All 20 films that contain tungsten in the table were calculated in VASP with r2SCAN, and the density of states near the Fermi level and surface energy given are the resulting values.

| crystal | crystal structure | film | DOS within 0.2 eV of the Fermi level (states/eV per atom) | surface energy (J/m²) |
|---|---|---|---|---|
| NbW8(100) | I4/mmm | 19.0 Å | 0.572 | 4.34 |
| W5Mo2(100) | Fmmm | 7.9 Å | 0.798 | 4.03 |
| WMo8(101) | I4/mmm | 8.9 Å | 0.818 | 3.44 |
| NbWCN(11-20) | P3m1 | 5.8 Å | 0.594 | 3.43 |
| W3Mo4(110) | C2/m | 12.9 Å | 0.626 | 3.35 |
| TiW7(010) | Cmmm | 11.2 Å | 0.769 | 3.35 |
| Ta3WN4(100) | Imm2 | 4.4 Å | 0.750 | 3.15 |
| NbW3(010) | Cmmm | 4.5 Å | 0.879 | 3.14 |
| Ta2W2Mo(010) | Cm | 4.5 Å | 1.187 | 3.06 |
| NbW(010) | Cmmm | 6.8 Å | 0.934 | 2.93 |
| VWN2(100) | Imm2 | 9.8 Å | 0.417 | 2.77 |
| IrW(100) | Pmma | 4.4 Å | 0.835 | 2.70 |
| Ir3W(0001) | P6_3/mmc | 4.4 Å | 1.129 | 2.67 |
| W6C5(110) | C2/m | 4.4 Å | 0.472 | 2.53 |
| TaWMoSi6(100) | Fmm2 | 4.6 Å | 0.548 | 2.21 |
| Rh2WO6(001) | P4_2/mnm | 4.5 Å | 0.420 | 2.09 |
| VWSi2Ge2(110) | P4/mmm | 9.1 Å | 0.751 | 2.07 |
| NbWGe4(110) | C2/m | 12.4 Å | 0.438 | 1.66 |
| RuWO4(010) | Cmmm | 10.3 Å | 0.401 | 1.13 |
| Ti2NbWO8(001) | Immm | 6.8 Å | 0.931 | 0.90 |

In this set, Ti2NbWO8(001) has the lowest surface energy, at 0.90 J/m², and NbW8(100) the highest surface energy, at 4.34 J/m². Knowing the density of states near the Fermi level of a crystal in this table tells one little about its surface energy.